For 8 crystals that contain europium, the formation energy, net spin moment per atom and Fermi velocity were computed with PBEsol. The program used was VASP 6.6.1. The table summarises the results.

```
crystal	formation energy (eV/atom)	net moment per atom (μB)	mean Fermi velocity (×10⁵ m/s)
EuPt3 (Fm-3m)	-0.39	1.62	1.8
CaEu (P4/mmm)	0.03	3.77	2.2
EuH2 (fluorite)	-0.63	2.31	1.1
EuAg3 (Fm-3m)	-0.14	1.73	2.5
EuF2 (fluorite)	-3.79	2.33	0.8
Eu3Ga (Fm-3m)	-0.23	5.49	2.4
EuSiSb2 (P3m1)	0.00	1.95	2.7
SrEuNF (R3m)	-2.02	1.74	1.1
```

When we compare Fermi velocity and formation energy, we find that the two tend to rise together: a higher Fermi velocity mostly goes with a higher formation energy. The trend does not hold for EuAg3 and CaEu. Although the Fermi velocity of EuAg3 is higher (2.5 ×10⁵ m/s compared with 2.2 ×10⁵ m/s), its formation energy of -0.14 eV/atom is lower than the 0.03 eV/atom of CaEu. The formation energy ranges from -3.79 eV/atom for EuF2 to 0.03 eV/atom for CaEu.